**Maximum gap near the Fermi level, distance to the site's neighbours and change in volume per atom: calculated values for point defects in crystals that contain phosphorus**

Below are the maximum gap near the Fermi level, distance to the site's neighbours and change in volume per atom of 15 point defects in crystals that contain phosphorus. Each value was computed with r2SCAN in the unnamed code.

\begin{tabular}{lrrrrr}
\hline
crystal & crystal structure & defect & max. gap near the Fermi level (eV) & mean distance to neighbours (Å) & change in volume (\%) \\
\hline
Zn3P2 & P4\_2/nmc & Se-doped, cell of 40 atoms & 0.7 & 2.4730 & 0.9 \\
ZnCdSi2P4 & I-4 & Au-doped, cell of 40 atoms & 1.2 & 2.4266 & -0.8 \\
Ca2Be4As3P & Cm & Te-doped, cell of 50 atoms & 0.9 & 2.5561 & 1.1 \\
CdSiP2 & I-42d & 25\% Zn & 1.6 & 2.4260 & -2.7 \\
Al4Ga3AsP6 & R3m & Pb-doped, cell of 42 atoms & 0.8 & 2.6751 & 2.1 \\
Al4GaInAs2P4 & C2 & Ge-doped, cell of 36 atoms & 1.4 & 2.4809 & 0.2 \\
Al4SbAsP2 & R3m & Te-doped, cell of 32 atoms & 0.9 & 2.6820 & -0.5 \\
AlGa3P4 & P-43m & Si-doped, cell of 32 atoms & 1.8 & 2.2827 & -0.8 \\
GaP & zinc blende & 25\% Na & 1.0 & 2.7634 & 4.1 \\
GaInAsP & C222 & Sn-doped, −2.4\% biaxial strain in the (110) plane, cell of 32 atoms & 0.6 & 2.5967 & 1.6 \\
Cu4SnP10 & R3m & 5\% Ge & 0.5 & 2.3362 & 0.8 \\
MgGeP2 & I-42d & 25\% Ag & 1.3 & 2.4935 & -1.1 \\
CaP & P-62m & Sn-doped, cell of 36 atoms & 0.2 & 2.5080 & 2.2 \\
InP & zinc blende & Sr-doped, cell of 32 atoms & 1.0 & 2.8731 & 2.6 \\
CdGeP2 & I-42d & Ni-doped, cell of 32 atoms & 0.6 & 2.2035 & -1.3 \\
\hline
\end{tabular}

The change in volume per atom ranges from −2.7 % for CdSiP2 with 25% Zn to 4.1 % for GaP with 25% Na. In most of the table, where the change in volume per atom is larger, the distance to the site's neighbours is larger as well. Compare Cu4SnP10 with 5% Ge (change in volume per atom 0.8 %, distance to the site's neighbours 2.3362 Å) with MgGeP2 with 25% Ag (change in volume per atom −1.1 %, distance to the site's neighbours 2.4935 Å). The change in volume per atom is larger for Cu4SnP10 with 5% Ge, but the distance to the site's neighbours is smaller, contrary to the tendency. Of the crystals in the table, 3 contain cadmium. Their mean change in volume per atom is −1.6 %, against 1.1 % for the remaining crystals.